The 12 crystals of space group Pmma below are listed with their mean nearest-neighbour distance and bulk modulus, computed by PBEsol in VASP 6.6.1.

| crystal | mean nearest-neighbour distance (Å) | bulk modulus (GPa) |
|---|---|---|
| S | 2.3222 | 30.9 |
| Se | 2.6524 | 48.7 |
| GeSn | 2.5902 | 51.3 |
| Te | 3.1008 | 51.5 |
| CaPbO2 | 2.3087 | 65.2 |
| LaScAl4 | 2.8576 | 78.7 |
| ZnCdSnO4 | 2.0329 | 146.2 |
| FeNi2Pt | 2.4646 | 231.0 |
| TaVB4 | 1.9372 | 306.4 |
| PtMo | 2.7177 | 306.6 |
| PtRe | 2.6865 | 357.7 |
| OsRe | 2.6864 | 426.2 |

The data show no systematic dependence of bulk modulus on mean nearest-neighbour distance.